Results on elastic constant C11 and density for crystals that contain platinum

This report covers 17 crystals that contain platinum. Their elastic constant C11 and density were obtained from SevenNet-0 calculations carried out in SevenNet 0.13.0 and are given in the following table.

| crystal | structure | C11 (GPa) | density (g/cm³) |
|---|---|---|---|
| K2PtC2 | P-3m1 | 33 | 4.02 |
| In4Pt | Im-3m | 79 | 8.44 |
| PdPtSbI | P3m1 | 110 | 9.97 |
| PdPtTe2 | P-3m1 | 118 | 10.33 |
| Ga4NiCu4Pt | P4mm | 123 | 9.58 |
| PdPtSe2 | P-3m1 | 127 | 9.97 |
| Ga2FePt | P4/mmm | 131 | 11.76 |
| Al6CuPt2 | I4/mmm | 146 | 6.68 |
| BeAgPt2 | Heusler | 179 | 14.22 |
| MgCdPt4 | P-6 | 191 | 15.41 |
| Al2CuPt | P4/mmm | 196 | 9.23 |
| NiPtSi | half-Heusler | 212 | 10.96 |
| YFePt4 | P-6m2 | 217 | 14.35 |
| NaAlPt3 | P6/mmm | 220 | 12.05 |
| InPt3 | Cu3Au type | 231 | 17.46 |
| Al2CuPtRu2 | P4mm | 248 | 10.49 |
| Pt2Ru3 | I4/mmm | 422 | 15.50 |

A higher density is, for the most part, accompanied by a higher elastic constant C11. One departure from the trend concerns MgCdPt4 and Al2CuPtRu2. With a density of 15.41 g/cm³, MgCdPt4 lies above Al2CuPtRu2 at 10.49 g/cm³, but its elastic constant C11, 191 GPa, is lower than that of Al2CuPtRu2, 248 GPa. For MgCdPt4 and Pt2Ru3, the densities agree closely, at 15.41 g/cm³ and 15.50 g/cm³, whereas the elastic constants C11, 191 GPa and 422 GPa, are clearly distinct.